### Worked example: the substitution energy and maximum gap near the Fermi level of point defects in crystals that contain oxygen

The table below lists the substitution energy and maximum gap near the Fermi level of 8 point defects in crystals that contain oxygen. All values were calculated with r2SCAN+rVV10 in VASP.

```
crystal     crystal structure                      defect  substitution energy (eV)  max. gap near the Fermi level (eV)
SrBi2O4                  C2/m  Se-doped, cell of 28 atoms                       2.3                                 2.7
CdH2O2                  P-3m1  Ca-doped, cell of 45 atoms                      -4.4                                 2.4
PbO                    P6_3mc  Bi-doped, cell of 32 atoms                       1.2                                 1.6
CuSiO3                   Pmma  Ag-doped, cell of 40 atoms                       1.9                                 1.4
MoO3                   P2_1/m  Bi-doped, cell of 32 atoms                       7.7                                 1.2
Mg2ZnSn5O8               Pmm2  Sb-doped, cell of 32 atoms                       3.7                                 0.9
HgO                    P3_221  Se-doped, cell of 24 atoms                       1.0                                 0.8
PdN2O6                 P2_1/c  Ge-doped, cell of 36 atoms                      -1.4                                 0.7
```

Knowing the substitution energy of a crystal in this table does not allow a reliable guess at its maximum gap near the Fermi level. Of the crystals in the table, Se-doped SrBi2O4 has the largest maximum gap near the Fermi level, 2.7 eV, and Ge-doped PdN2O6 has the smallest, 0.7 eV. Each defect is neutral, and its energy is taken relative to the pure elements, with which atoms are exchanged.